For 10 films that contain niobium, the surface energy and mean nearest-neighbour distance were computed with PET-OMat-S. The program used was UPET 0.3.1. The table summarises the results.

```
crystal	crystal structure	film	surface energy (J/m²)	mean nearest-neighbour distance (Å)
NbVO4(100)	P-42_1m	9.4 Å	0.902	1.927
NaNbO3(11-20)	R3c	8.2 Å	0.818	1.970
NbN(10-10)	NiAs type	5.2 Å	1.642	2.134
HfNb2CN2(010)	Imm2	8.8 Å	1.236	2.158
TiNbAl2Ru4(10-10)	R-3m	5.0 Å	2.624	2.495
NbNi3(100)	Pmmn	8.4 Å	2.213	2.520
Nb2Al3Cu(10-10)	P6_3/mmc	8.8 Å	1.904	2.603
TaNbAl6(010)	C2/m	7.7 Å	1.921	2.707
TiTaNbMo3(010)	Cmm2	6.8 Å	2.301	2.712
NbW2(010)	Fmmm	9.1 Å	2.880	2.722
```

In most cases, a crystal whose mean nearest-neighbour distance is larger also has a surface energy that is higher. Not every crystal fits this picture. For TaNbAl6(010) the mean nearest-neighbour distance is 2.707 Å, which is larger than the 2.495 Å of TiNbAl2Ru4(10-10), but for TiNbAl2Ru4(10-10) the surface energy is 2.624 J/m², and that of TaNbAl6(010), 1.921 J/m², is lower. A similar mean nearest-neighbour distance does not imply a similar surface energy, as TaNbAl6(010) (2.707 Å, 1.921 J/m²) and NbW2(010) (2.722 Å, 2.880 J/m²) show. The mean nearest-neighbour distance ranges from 1.927 Å for NbVO4(100) to 2.722 Å for NbW2(010).